**Band gaps computed for crystals of space group C2/m**

For 9 crystals of space group C2/m, band gaps were computed at the RPBE level with Quantum ESPRESSO 7.5, as listed below. Structures were relaxed beforehand with PBE. The mean atomic mass is not a calculated result. It follows from the formula.

\begin{tabular}{lrr}
\hline
crystal & mean atomic mass (u) & band gap (eV) \\
\hline
Sc3In2N5 & 43.45 & 1.669 \\
Ta3AlCo8 & 86.77 & 0.000 \\
Si3Ge & 39.22 & 0.596 \\
Ga2O3 & 37.49 & 2.188 \\
HfSi3O8 & 32.56 & 3.625 \\
Al5Ag & 40.46 & 0.000 \\
TiSi3O8 & 21.68 & 1.797 \\
ZrSi3O8 & 25.29 & 3.111 \\
Li5NbO5 & 18.87 & 3.150 \\
\hline
\end{tabular}

Down one group, with only one element changed, the band gap rises at each step: TiSi3O8 1.797 eV, ZrSi3O8 3.111 eV, HfSi3O8 3.625 eV. Where the mean atomic mass is higher, the band gap is usually smaller. Counterexample: HfSi3O8, mean atomic mass 32.56 u, band gap 3.625 eV, against TiSi3O8, mean atomic mass 21.68 u, band gap 1.797 eV. The mean atomic mass is higher for HfSi3O8, the band gap larger. Mean band gap: 2.774 eV for the 5 entries that contain oxygen, 0.566 eV for the rest.